Computed Fermi velocity and lattice parameter b across crystals of space group Pmmm

For 11 crystals of space group Pmmm, the Fermi velocity and lattice parameter b shown below come from calculations with PBEsol, run in VASP 6.6.1.

| crystal | mean Fermi velocity (×10⁵ m/s) | b (Å) |
|---|---|---|
| Ni3Au | 2.039 | 3.40 |
| Co2CuPt | 2.710 | 3.64 |
| NiPtRu2 | 2.985 | 3.77 |
| Mn2AlAu | 3.056 | 3.70 |
| NiRhRu2 | 3.270 | 3.72 |
| TiAlCoCu | 3.282 | 4.03 |
| ZrVSi2 | 3.793 | 3.87 |
| ScTaGa2 | 4.221 | 3.95 |
| InNiCuPd | 4.898 | 3.82 |
| ZrMoSiGe | 5.462 | 4.01 |
| NbW2Mo | 7.674 | 4.47 |

Looking at Fermi velocity alone, NbW2Mo leads with 7.674 ×10⁵ m/s, and Ni3Au trails with 2.039 ×10⁵ m/s. By and large, the larger the lattice parameter b, the higher the Fermi velocity. The tendency has exceptions, among them TiAlCoCu and InNiCuPd. Although the lattice parameter b of TiAlCoCu is larger, at 4.03 Å against 3.82 Å, its Fermi velocity is lower: 3.282 ×10⁵ m/s against 4.898 ×10⁵ m/s.